## Formation energy and mean nearest-neighbour distance of crystals that contain copper

The rows hold 16 crystals that contain copper. Their formation energy and mean nearest-neighbour distance are calculated values, obtained with SevenNet-l3i5 in SevenNet.

```json
[
  {"crystal": "NaCuRe2O8", "structure": "I-4", "formation energy (eV/atom)": -1.470, "mean nearest-neighbour distance (Å)": 1.8258},
  {"crystal": "AlInCu2O4", "structure": "P2/m", "formation energy (eV/atom)": -1.552, "mean nearest-neighbour distance (Å)": 1.9060},
  {"crystal": "AlCuS2", "structure": "P6_3/mmc", "formation energy (eV/atom)": -0.724, "mean nearest-neighbour distance (Å)": 2.2201},
  {"crystal": "Ba2CuO3", "structure": "Immm", "formation energy (eV/atom)": -1.958, "mean nearest-neighbour distance (Å)": 2.2252},
  {"crystal": "CuCl", "structure": "wurtzite", "formation energy (eV/atom)": -0.416, "mean nearest-neighbour distance (Å)": 2.3282},
  {"crystal": "Cu3P", "structure": "P-3m1", "formation energy (eV/atom)": -0.007, "mean nearest-neighbour distance (Å)": 2.3470},
  {"crystal": "ScCuS2", "structure": "P3m1", "formation energy (eV/atom)": -1.293, "mean nearest-neighbour distance (Å)": 2.3545},
  {"crystal": "Al6CoCu4Ru", "structure": "P2/m", "formation energy (eV/atom)": -0.278, "mean nearest-neighbour distance (Å)": 2.4931},
  {"crystal": "NiCu", "structure": "P4/mmm", "formation energy (eV/atom)": 0.030, "mean nearest-neighbour distance (Å)": 2.5053},
  {"crystal": "CoCu3Ag", "structure": "Imm2", "formation energy (eV/atom)": 0.198, "mean nearest-neighbour distance (Å)": 2.5130},
  {"crystal": "CoCuRhIr", "structure": "P3m1", "formation energy (eV/atom)": 0.011, "mean nearest-neighbour distance (Å)": 2.5569},
  {"crystal": "Al3NiCuPt", "structure": "P4mm", "formation energy (eV/atom)": -0.625, "mean nearest-neighbour distance (Å)": 2.5743},
  {"crystal": "CuW", "structure": "Pmma", "formation energy (eV/atom)": 0.332, "mean nearest-neighbour distance (Å)": 2.6149},
  {"crystal": "NiCu2Pb", "structure": "Heusler", "formation energy (eV/atom)": 0.265, "mean nearest-neighbour distance (Å)": 2.6889},
  {"crystal": "InCu2Au", "structure": "F-43m", "formation energy (eV/atom)": -0.005, "mean nearest-neighbour distance (Å)": 2.7552},
  {"crystal": "InCuAg2Au", "structure": "R3m", "formation energy (eV/atom)": 0.049, "mean nearest-neighbour distance (Å)": 2.8055}
]
```

At the top for formation energy stands CuW, with 0.332 eV/atom. At the bottom stands Ba2CuO3, with -1.958 eV/atom. Crystals with a higher formation energy tend to have a larger mean nearest-neighbour distance.

CoCu3Ag and InCu2Au go against this. CoCu3Ag has the higher formation energy (0.198 eV/atom against -0.005 eV/atom) but the smaller mean nearest-neighbour distance (2.5130 Å against 2.7552 Å). Here too the tendency fails. The formation energy of Cu3P (-0.007 eV/atom) is higher than that of Al3NiCuPt (-0.625 eV/atom), but the mean nearest-neighbour distance of Cu3P (2.3470 Å) is smaller than that of Al3NiCuPt (2.5743 Å).